## Crystals that contain silver and their densities of states near the Fermi level

The following table contains calculated values: the densities of states near the Fermi level of 10 crystals that contain silver, obtained with optB88-vdW in VASP. The geometries entering these calculations come from an earlier relaxation with r2SCAN. Of the quantities listed, only the mean atomic mass is obtained from the formula rather than from the calculations.

| crystal | DOS within 0.2 eV of the Fermi level (states/eV per atom) | mean atomic mass (u) |
|---|---|---|
| Mn2GaAgTe4 (I-42m) | 0.144 | 99.73 |
| AlAgPbTe4 (I-4) | 0.157 | 121.78 |
| Ag2Sn (Cmcm) | 0.261 | 111.48 |
| SrMnAgAs2 (I-4m2) | 0.267 | 80.05 |
| InAg2 (Cmcm) | 0.276 | 110.19 |
| Ag5Sn (R32) | 0.278 | 109.68 |
| AlAg2 (Cmcm) | 0.278 | 80.91 |
| Ag2Au (Cmcm) | 0.282 | 137.57 |
| AgAu3Pd (P3m1) | 0.326 | 161.04 |
| Ag2B (Pnnm) | 0.417 | 75.52 |

Knowing the mean atomic mass of a crystal in this table does not allow a reliable estimate of its density of states near the Fermi level. The highest density of states near the Fermi level is found for Ag2B and the lowest for Mn2GaAgTe4.